**Calculated defect formation energy, maximum shift of a host atom and outward shift of the neighbours of molybdenum vacancies**

For each of 9 molybdenum vacancies, the table gives the defect formation energy, maximum shift of a host atom and outward shift of the neighbours as calculated with SevenNet-0 in SevenNet.

\begin{tabular}{lrrrrr}
\hline
crystal & crystal structure & defect & defect formation energy (eV) & max. shift of a host atom (Å) & mean outward shift of neighbours (Å) \\
\hline
TaMo & Cmmm & Mo vacancy, cell of 31 atoms & 2.20 & 0.16 & -0.079 \\
WMoB4 & R3m & Mo vacancy, cell of 23 atoms & 3.24 & 0.17 & -0.050 \\
MoTe2 & – & Mo vacancy, sheet, cell of 35 atoms & 0.39 & 0.19 & -0.034 \\
OsMo3 & Pm-3n & Mo vacancy, cell of 31 atoms & 2.42 & 0.09 & -0.032 \\
NbMo3As4 & Pm & Mo vacancy (site 3 of 3), −1\% biaxial strain in the (001) plane, cell of 31 atoms & 0.50 & 0.17 & -0.030 \\
MoN & P6\_3/mmc & Mo vacancy (site 2 of 2), cell of 31 atoms & 1.02 & 0.11 & -0.020 \\
AlPtMo6 & Pm-3 & Mo vacancy, cell of 31 atoms & 2.05 & 0.07 & -0.011 \\
TaV4Mo & F-43m & Mo vacancy, cell of 23 atoms & 3.77 & 0.02 & -0.010 \\
WMoN2 & Pmc2\_1 & Mo vacancy, cell of 31 atoms & 0.88 & 0.09 & 0.021 \\
\hline
\end{tabular}

The values of maximum shift of a host atom span the interval between the Mo vacancy in TaV4Mo, with 0.02 Å, and the Mo vacancy in MoTe2, with 0.19 Å. Crystals with a larger maximum shift of a host atom tend to have a smaller outward shift of the neighbours. Compare the Mo vacancy in MoTe2 with the Mo vacancy in TaMo: the maximum shift of a host atom is 0.19 Å for the Mo vacancy in MoTe2 and 0.16 Å for the Mo vacancy in TaMo, so larger for the Mo vacancy in MoTe2, whereas the outward shift of the neighbours of the Mo vacancy in MoTe2, -0.034 Å, is larger than that of the Mo vacancy in TaMo, -0.079 Å.

Each defect is neutral. Its energy is given for exchange of atoms with the pure elements.